Computed minimum direct gap and ionisation energy for a set of films with (010) faces that contain selenium

Listed here are 13 films with (010) faces that contain selenium together with their minimum direct gap and ionisation energy, as calculated in VASP 6.6.1 at the HSE06 level. All structures used here had previously been relaxed with r2SCAN.

```
crystal            crystal structure    film  minimum direct gap (eV)  ionisation energy (eV)
Pb4Te2SeS(010)                  C2/m   6.6 Å                    0.581                    4.63
ZnCu2GeSe2S2(010)             Pmn2_1  13.2 Å                    1.784                    5.62
Sc2Ge2Te4Se(010)                  Cm   5.8 Å                    2.265                    5.50
Zn5Te4Se(010)                     Cm   8.5 Å                    2.755                    5.84
Pb3TeSe2(010)                   C2/c  19.8 Å                    0.866                    4.96
Sc2GeTe3Se(010)                 Imm2   5.8 Å                    1.735                    4.98
HfTiSe4(010)                  P2_1/m   7.7 Å                    1.675                    6.49
Cd3SeS2(010)                    Imm2  12.6 Å                    2.228                    6.37
Sn3Te2Se(010)                   C2/m  13.1 Å                    0.905                    4.70
AgSbSe(010)                     Pnma   6.4 Å                    1.396                    5.35
FeAsSe(010)                   P2_1/c   8.7 Å                    0.904                    4.65
Ge2TeSe(010)                      Cm   6.1 Å                    1.336                    5.35
Cu2SiSe3(010)                     Cc   5.8 Å                    0.950                    5.89
```

There is a broad tendency for the ionisation energy and the minimum direct gap to rise together, with some exceptions. HfTiSe4(010) and Sc2Ge2Te4Se(010) run against this trend. The ionisation energy of HfTiSe4(010) is higher (6.49 eV versus 5.50 eV), while its minimum direct gap is smaller (1.675 eV versus 2.265 eV). Cu2SiSe3(010) and Sc2GeTe3Se(010) also run against the trend: Cu2SiSe3(010) has the higher ionisation energy (5.89 eV against 4.98 eV), yet its minimum direct gap of 0.950 eV is smaller than that of Sc2GeTe3Se(010) (1.735 eV). The ionisation energy of Zn5Te4Se(010), 5.84 eV, is close to that of Cu2SiSe3(010), 5.89 eV. Their minimum direct gap, however, is quite different, at 2.755 eV and 0.950 eV. Crystals that contain tellurium, of which there are 7, have a mean ionisation energy of 5.14 eV. The rest average 5.73 eV.